### Table of band gaps for crystals that contain scandium

What follows is a table of band gaps for 11 crystals that contain scandium, computed with r2SCAN in VASP 6.6.1. Before these calculations, the structures were relaxed with PBE, which is a different method from the one used for the values here. Only the mean atomic mass is not a calculated value here. It is taken from the formula of each crystal.

| crystal | band gap (eV) | mean atomic mass (u) |
|---|---|---|
| ScTlTe2 (R-3m) | 0.353 | 126.1 |
| Sc5In2N7 (I4/mmm) | 0.647 | 39.5 |
| YScInN3 (P-3m1) | 0.995 | 48.5 |
| ScAlIn4N6 (Cm) | 1.083 | 51.3 |
| Sc3AlIn2N6 (P3m1) | 1.885 | 39.6 |
| KScZr2O6 (P4/mmm) | 1.992 | 36.2 |
| ScGa2InO6 (P-3m1) | 2.479 | 39.5 |
| ScZrTiTaO8 (I-4) | 3.160 | 41.1 |
| LaScO3 (cubic perovskite) | 3.261 | 46.4 |
| LaScO3 (P3m1) | 3.913 | 46.4 |
| Cs2ScInF6 (Fm-3m) | 4.476 | 54.0 |

If you sort the crystals by mean atomic mass, the band gap jumps around without any clear trend.